Using VASP, the band gap on the k-point mesh and net spin moment per atom of 11 crystals that contain chromium were calculated with r2SCAN. The results are set out in the table below. The crystal structures had been relaxed beforehand with another method, PBE+U. A gap below 0.1 eV counts as zero. Note the difference in kind: the mean atomic mass comes from the formula, not from the calculations.

| crystal | structure | gap on the k-point mesh (eV) | net moment per atom (μB) | mean atomic mass (u) |
|---|---|---|---|---|
| Cr2BiSbO6 | R3 | 1.37 | 0.60 | 53.1 |
| RbNaCrO3 | Cmcm | 0.20 | 0.33 | 34.7 |
| Cr3CoO6 | Pc | 1.11 | 0.30 | 31.1 |
| Ba2CrWO6 | I4/mmm | 0.00 | 0.00 | 60.6 |
| Cr2Pb4O7 | Cmce | 0.94 | 0.00 | 80.4 |
| Cr2FeCo3O8 | Cm | 0.00 | 0.07 | 33.2 |
| Sr5Cr3Fe2O14 | P-3m1 | 0.00 | 0.17 | 38.7 |
| KCrFeF6 | Imma | 0.45 | 0.00 | 29.0 |
| Y2Cr2Al2O9 | Pbam | 2.64 | 0.00 | 32.0 |
| Cr4Ru2O11 | C2/m | 0.00 | 0.59 | 34.5 |
| BaV2Cr2O8 | P1 | 0.27 | 0.61 | 36.2 |

RbNaCrO3 and Cr4Ru2O11 have nearly the same mean atomic mass (34.7 u and 34.5 u), but clearly different net spin moment per atom (0.33 μB and 0.59 μB). The mean atomic mass and the net spin moment per atom of these crystals do not appear to be related in any clear way.